This table collects calculated substitution energy, distance to the site's neighbours and maximum gap near the Fermi level for 6 point defects in crystals that contain tellurium. The calculations were carried out in VASP with r2SCAN+rVV10.

| crystal | crystal structure | defect | substitution energy (eV) | mean distance to neighbours (Å) | max. gap near the Fermi level (eV) |
|---|---|---|---|---|---|
| GeBi2Te4 | R-3m | Br-doped, cell of 28 atoms | −0.2 | 3.100 | 0.82 |
| GeSb2Te4 | R3m | Mg-doped, cell of 28 atoms | −1.8 | 2.970 | 0.33 |
| PbSb2Te4 | R-3m | P-doped, cell of 28 atoms | 1.1 | 2.657 | 0.52 |
| GeSb2Te3S | R3m | Au-doped, cell of 28 atoms | 0.5 | 2.626 | 0.38 |
| WTe2 | P6_3/mmc | Cl-doped, cell of 24 atoms | −0.1 | 2.502 | 0.29 |
| SnSb2Te2Se2 | R3m | Al-doped, cell of 28 atoms | −0.1 | 2.467 | 0.29 |

The distance to the site's neighbours is largest for Br-doped GeBi2Te4, at 3.100 Å, and smallest for Al-doped SnSb2Te2Se2, at 2.467 Å. Broadly speaking, the distance to the site's neighbours and the maximum gap near the Fermi level rise together, though there are some exceptions.

Mg-doped GeSb2Te4 and P-doped PbSb2Te4 are a case where the tendency fails, since Mg-doped GeSb2Te4 has the larger distance to the site's neighbours (2.970 Å compared with 2.657 Å) but a maximum gap near the Fermi level that is smaller (0.33 eV compared with 0.52 eV). If the table is split into the 3 crystals that contain germanium and the remainder, the mean distance to the site's neighbours is 2.899 Å for the first group and 2.542 Å for the second.

In these results the defects are neutral, and the energies correspond to atoms being exchanged with the pure elements.